# Results for crystals that contain silicon: mean nearest-neighbour distance, minimum optical phonon frequency and maximum zone-centre phonon frequency without LO shift

Listed here are mean nearest-neighbour distance, minimum optical phonon frequency and maximum zone-centre phonon frequency without LO shift for 15 crystals that contain silicon. The values were obtained from calculations with LDA in CP2K.

| crystal | mean nearest-neighbour distance (Å) | min. optical phonon at Γ (cm⁻¹) | max. phonon at Γ, no LO shift (cm⁻¹) |
|---|---|---|---|
| SiCO4 (F-43m) | 1.398 | -227.53 | 1318.1 |
| ZnSiN2 (R3m) | 1.764 | 168.69 | 1015.9 |
| Si4SnC5 (P3m1) | 1.883 | 110.91 | 931.2 |
| Si3C (R3m) | 1.999 | 147.27 | 726.1 |
| SnSiO3 (Amm2) | 1.869 | -350.46 | 719.6 |
| Si2GeC (Pmm2) | 2.062 | 163.82 | 627.9 |
| CrSi2 (P6_422) | 2.432 | 211.76 | 489.5 |
| Si3Sn (Fmm2) | 2.393 | 98.41 | 486.9 |
| Si5Ge3Sn2 (R3m) | 2.412 | 35.72 | 463.0 |
| TiSi2 (Fddd) | 2.505 | 186.69 | 446.0 |
| Si5Sn2Pb (Cmm2) | 2.454 | 50.46 | 433.9 |
| MoSi2 (P6_222) | 2.537 | 199.70 | 421.8 |
| CdSiAs2 (I-42d) | 2.417 | 47.61 | 387.9 |
| SiGeSn2 (P2_1/m) | 2.469 | 47.52 | 375.2 |
| ZrSiGe2 (Pmm2) | 2.526 | -75.89 | 355.1 |

Where the maximum zone-centre phonon frequency without LO shift is higher, the mean nearest-neighbour distance is usually smaller. One exception is given by TiSi2 and CdSiAs2, with values of maximum zone-centre phonon frequency without LO shift of 446.0 cm⁻¹ and 387.9 cm⁻¹ and values of mean nearest-neighbour distance of 2.505 Å and 2.417 Å. Here the crystal with the higher maximum zone-centre phonon frequency without LO shift, TiSi2, has the larger mean nearest-neighbour distance. SiCO4 shows the highest maximum zone-centre phonon frequency without LO shift of the table and ZrSiGe2 the lowest. A mean maximum zone-centre phonon frequency without LO shift of 900.8 cm⁻¹ is found for the 4 crystals that contain carbon. For the others, the mean is 508.6 cm⁻¹. As is customary, imaginary phonon frequencies are reported here with a negative sign. A structure for which they appear is not stable in the form considered.